The following table summarizes the minimum direct gap and electron affinity of 9 films with (11-20) faces, as calculated with VASP at the HSE06 level. The structures used here were obtained from a preceding relaxation with r2SCAN.

| crystal | crystal structure | film | minimum direct gap (eV) | electron affinity (eV) |
|---|---|---|---|---|
| LaCuO2(11-20) | R-3m | 7.6 Å | 3.5 | 1.303 |
| SrCuSb(11-20) | P6_3/mmc | 6.7 Å | 1.0 | 3.200 |
| Ga2BAs3(11-20) | P3m1 | 7.7 Å | 1.7 | 3.971 |
| Sc3AlN4(11-20) | R-3m | 4.7 Å | 1.0 | 2.883 |
| HgSe(11-20) | wurtzite | 8.9 Å | 1.5 | 4.410 |
| Al2PN(11-20) | P3m1 | 3.5 Å | 3.8 | 2.703 |
| GaIn4As5(11-20) | R3m | 8.5 Å | 1.5 | 3.776 |
| Cd2HgTe2Se(11-20) | P3m1 | 6.8 Å | 1.8 | 3.959 |
| Si(11-20) | R-3 | 11.7 Å, H-capped | 1.2 | 3.676 |

Within this set, the minimum direct gap and the electron affinity appear to be unrelated. Among the crystals considered, HgSe(11-20) has the largest electron affinity, at 4.410 eV, while the smallest electron affinity, 1.303 eV, is obtained for LaCuO2(11-20).